For 11 films with (101) faces, the net spin moment per atom, work function and surface energy were calculated with PBEsol in VASP and collected in the table below.

| crystal | crystal structure | film | net moment per atom (μB) | work function (eV) | surface energy (J/m²) |
|---|---|---|---|---|---|
| Gd2BiO2(101) | I4/mmm | 3.7 Å | 2.75 | 3.439 | 0.9 |
| EuFe2As2(101) | I4/mmm | 3.7 Å | 2.10 | 4.497 | 1.4 |
| FePt(101) | P4/mmm | 6.5 Å | 1.68 | 5.139 | 2.1 |
| FeO(101) | P4_2/mmc | 4.8 Å | 1.46 | 5.187 | 0.4 |
| FeBi2(101) | I4/mcm | 8.7 Å | 0.76 | 4.022 | 0.5 |
| Co2B(101) | I4/mcm | 7.9 Å | 0.67 | 4.820 | 3.1 |
| CsFe2As2(101) | I4/mmm | 7.2 Å | 0.63 | 3.570 | 0.9 |
| FeGe2(101) | I4/mcm | 5.6 Å | 0.44 | 4.494 | 1.3 |
| PaBr4(101) | I4_1/amd | 5.9 Å | 0.20 | 4.686 | 0.0 |
| SrCo2P2(101) | I4/mmm | 7.1 Å | 0.00 | 4.232 | 1.3 |
| SrCo2As2(101) | I4/mmm | 7.4 Å | 0.00 | 4.039 | 1.0 |

No clear relation between the net spin moment per atom and the surface energy appeared in this table. The 3 crystals that contain cobalt had a mean net spin moment per atom of 0.22 μB, the others a mean of 1.25 μB.